# Point defects in crystals that contain tin: calculated distance to the site's neighbours and density of states near the Fermi level

I ran PBE calculations in the unnamed plane-wave code for 11 point defects in crystals that contain tin, and the table below gives the distance to the site's neighbours and density of states near the Fermi level that came out of them.

```
crystal      crystal structure                      defect  mean distance to neighbours (Å)  DOS within 0.4 eV of the Fermi level (states/eV per atom)
La3Sn4                    Cmcm  Ga-doped, cell of 28 atoms                            3.275                                                       0.58
Ag3Sn                     Pmmn  Cd-doped, cell of 32 atoms                            3.052                                                       0.29
Cu8Ag3AuSn4                 Cm  Pt-doped, cell of 32 atoms                            2.816                                                       0.30
Si5Ge3Sn6                   Cm                    8.33% Sb                            2.805                                                       0.16
Ni3Cu2AgSn2               Cmmm                      25% Zn                            2.779                                                       0.45
NaLiSn4As4                P2/m  Sb-doped, cell of 30 atoms                            2.701                                                       0.25
AuPtSn2                  P-3m1  Al-doped, cell of 36 atoms                            2.688                                                       0.42
Ge4Sn                     C2/m                     4.17% P                            2.522                                                       0.13
Si3GeSn2C4                P3m1   P-doped, cell of 40 atoms                            2.435                                                       0.11
Si3Ge2Sn2C3                R3m  Sb-doped, cell of 40 atoms                            2.227                                                       0.15
SnC                       P3m1   B-doped, cell of 24 atoms                            1.584                                                       0.10
```

No crystal in the table has a density of states near the Fermi level above that of Ga-doped La3Sn4, which is 0.58 states/eV per atom, or below that of B-doped SnC, which is 0.10 states/eV per atom. The density of states near the Fermi level and the distance to the site's neighbours broadly go together here, so that a higher density of states near the Fermi level usually comes with a larger distance to the site's neighbours. Not every pair fits, though. Ni3Cu2AgSn2 with 25% Zn has a density of states near the Fermi level of 0.45 states/eV per atom and Cd-doped Ag3Sn one of 0.29 states/eV per atom, so Ni3Cu2AgSn2 with 25% Zn is the one with the higher density of states near the Fermi level, and still its distance to the site's neighbours of 2.779 Å is smaller than the 3.052 Å of Cd-doped Ag3Sn. The same happens with Al-doped AuPtSn2 and Si5Ge3Sn6 with 8.33% Sb. At 0.42 states/eV per atom, Al-doped AuPtSn2 has a higher density of states near the Fermi level than Si5Ge3Sn6 with 8.33% Sb (0.16 states/eV per atom), but its distance to the site's neighbours (2.688 Å) is still smaller than that of Si5Ge3Sn6 with 8.33% Sb (2.805 Å).